### Net spin moment per atom and work function of films that contain iron

We calculate the net spin moment per atom and work function of 11 films that contain iron with r2SCAN, using the unnamed code, and collect the results in the table below. All structures come from a prior relaxation with PBE.

```
crystal         crystal structure                     film  net moment per atom (μB)  work function (eV)
FeHgPt2(110)               P4/mmm                    8.1 Å                       1.0                 4.8
FeCo2Pt(110)                    –   8 Å, Pt at the surface                       1.8                 5.3
Fe5Ni4Pt(110)                Pmmm                    4.2 Å                       1.9                 4.8
FeNi(101)                  P4/mmm                    4.1 Å                       1.9                 4.8
Fe3Ge(111)             Cu3Au type                    8.4 Å                       1.9                 4.6
Fe3CoNiPt(010)               Amm2                    5.6 Å                       2.0                 4.6
Fe2Co5(100)                     –   8 Å, Fe at the surface                       2.2                 4.2
FeCo(110)                       –  12 Å, Fe at the surface                       2.4                 4.9
Fe3Co2(0001)                 R-3m                    4.1 Å                       2.4                 4.4
Fe3Co(010)                   Cmmm                    4.0 Å                       2.6                 4.8
MnFe6Co(010)                    –   8 Å, Mn at the surface                       2.8                 4.8
```

The net spin moment per atom does not follow the work function in any clear way here. For net spin moment per atom, the values run between 1.0 μB for FeHgPt2(110) and 2.8 μB for MnFe6Co(010). A mean net spin moment per atom of 2.3 μB holds for the 7 crystals that contain cobalt, against 1.7 μB for the remaining ones.